For 11 crystals of space group Pmma, we calculated the formation energy, density and mean nearest-neighbour distance with SevenNet-l3i5, running SevenNet. Here is what came out.

| crystal | formation energy (eV/atom) | density (g/cm³) | mean nearest-neighbour distance (Å) |
|---|---|---|---|
| LaScAl4 | -0.4825 | 3.9 | 2.8963 |
| YScAl4 | -0.5251 | 3.5 | 2.8663 |
| IrW | -0.3237 | 20.5 | 2.7450 |
| Fe2CoNi | -0.0854 | 8.3 | 2.4623 |
| Ni2CuGe2 | -0.2424 | 8.2 | 2.4383 |
| LaZrNO2 | -2.5871 | 6.2 | 2.1741 |
| LaHfNO2 | -2.7543 | 8.4 | 2.1664 |
| LaTiNO2 | -2.6886 | 6.2 | 2.0895 |
| ZnCdSnO4 | -1.4150 | 6.4 | 2.0604 |
| HfSiO4 | -3.0165 | 3.2 | 1.7280 |
| SiGeO4 | -2.1348 | 2.4 | 1.6509 |

Fe2CoNi comes out on top for formation energy with -0.0854 eV/atom, while HfSiO4 sits at the bottom with -3.0165 eV/atom. On the whole, the mean nearest-neighbour distance follows the formation energy upward, although some crystals may not fit the trend. The trend does not hold for Fe2CoNi compared with LaScAl4. With -0.0854 eV/atom against -0.4825 eV/atom, Fe2CoNi has the higher formation energy, but its mean nearest-neighbour distance of 2.4623 Å is smaller than that of LaScAl4, which is 2.8963 Å. Splitting the table, we find a mean formation energy of -2.4327 eV/atom for the 6 crystals that contain oxygen and -0.3318 eV/atom for the others.